Density of states near the Fermi level and work function of films with (11-20) faces

Using r2SCAN as implemented in VASP, the density of states near the Fermi level and work function of 9 films with (11-20) faces were calculated. The results are shown below. Structural relaxation had been done earlier, with PBE.

```
crystal         crystal structure    film  DOS within 0.2 eV of the Fermi level (states/eV per atom)  work function (eV)
Ti(11-20)                  P6/mmm   6.9 Å                                                        1.9                4.44
RhRu(11-20)                  R-3m   5.4 Å                                                        1.5                4.70
Zr(11-20)                     hcp   8.1 Å                                                        0.8                3.07
In4CoAu(11-20)               R-3m   6.8 Å                                                        0.7                4.34
Al5Ni2(11-20)                R-3m   7.1 Å                                                        0.5                4.33
CoAuAs2(11-20)              P-3m1   3.8 Å                                                        0.5                4.70
GaCuTe2(11-20)               R-3m   8.1 Å                                                        0.4                4.92
WSiC2(11-20)                  R3m   9.3 Å                                                        0.4                4.63
Be(11-20)                     hcp  13.6 Å                                                        0.1                3.87
```

In this table, the density of states near the Fermi level and the work function show no clear relation to each other. Among these crystals, Ti(11-20) has the highest density of states near the Fermi level, at 1.9 states/eV per atom, and Be(11-20) the lowest, at 0.1 states/eV per atom.